### Calculated lattice parameter a, density and band gap of crystals of space group R3

For 7 crystals of space group R3, the table shows lattice parameter a, density and band gap. These are results of PBEsol+U calculations run in VASP. The column of mean atomic mass needs no calculation, only the formula.

```
crystal    a (Å)  density (g/cm³)  band gap (eV)  mean atomic mass (u)
HfZn2SiO6  5.015            7.483           4.34                    43
Zn2SiSnO6  5.010            6.388           2.88                    37
NaTi2BiO6  5.490            5.947           2.69                    42
TiCdSb2S6  6.669            4.455           0.76                    60
TiZnSb2S6  6.550            4.386           0.69                    55
MgTiSb2S6  6.604            3.913           0.69                    51
CaTiSb2S6  6.710            3.793           0.68                    52
```

Crystals with a higher density mostly have a larger band gap as well. Taking the 4 crystals that contain sulfur, the band gap averages 0.70 eV, against 3.30 eV for the remainder.